Calculated with LDA (VWN) in FLEUR, the Fermi velocity and density of states near the Fermi level of 10 crystals with the rock-salt structure are set out below. The geometries were taken from an earlier relaxation with r2SCAN.

| crystal | mean Fermi velocity (×10⁵ m/s) | DOS within 0.2 eV of the Fermi level (states/eV per atom) |
|---|---|---|
| ZnS | 3.742 | 0.3 |
| BeTe | 6.576 | 0.3 |
| TaC | 9.400 | 0.3 |
| ZnSe | 4.879 | 0.4 |
| AlAs | 7.494 | 0.4 |
| ThC | 4.070 | 0.5 |
| SiSn | 12.815 | 0.5 |
| GaAs | 9.476 | 0.5 |
| ThS | 5.906 | 0.7 |
| VH | 3.060 | 0.8 |

The Fermi velocity ranges from 3.060 ×10⁵ m/s for VH to 12.815 ×10⁵ m/s for SiSn. In this table the density of states near the Fermi level and the Fermi velocity show no clear relation.